### Summary of minimum direct gap and effective hole mass for crystals that contain tungsten

The minimum direct gap and effective hole mass of 10 crystals that contain tungsten were calculated with SIESTA 5.4.2 at the LDA level and are collected in the table. Before the calculations, the structures were relaxed using r2SCAN+rVV10. Note on the columns: the mean atomic mass is taken from the formula, not calculated.

\begin{tabular}{lrrrr}
\hline
crystal & structure & minimum direct gap (eV) & mean atomic mass (u) & hole mass (mₑ) \\
\hline
W3Te4Se2 & P3m1 & 0.3 & 136 & 0.7 \\
Ag2WSe4 & I-42m & 1.4 & 102 & 0.7 \\
WMo3S8 & Imm2 & 1.5 & 61 & 0.7 \\
WMo3S8 & Pmm2 & 1.5 & 61 & 0.8 \\
WMo3Se8 & Imm2 & 1.3 & 92 & 0.9 \\
WMoTe4 & P-6m2 & 0.9 & 132 & 1.3 \\
W4Te7Se & Pm & 0.9 & 142 & 1.3 \\
WMoTe4 & Cm & 1.1 & 132 & 1.4 \\
WMo3Te8 & Imm2 & 0.9 & 124 & 1.4 \\
WMoO6 & Pmn2\_1 & 2.2 & 47 & 1.7 \\
\hline
\end{tabular}

The minimum direct gap ranges from 0.3 eV for W3Te4Se2 to 2.2 eV for WMoO6. On the whole, the minimum direct gap is smaller where the mean atomic mass is higher.

Compare WMoTe4 (Cm) and WMo3Te8: 132 u against 124 u for the mean atomic mass, but 1.1 eV against 0.9 eV for the minimum direct gap, so the minimum direct gap of WMoTe4 (Cm) is larger despite its higher mean atomic mass. Splitting the table, the 5 crystals that contain tellurium give a mean minimum direct gap of 0.8 eV, the remainder 1.6 eV.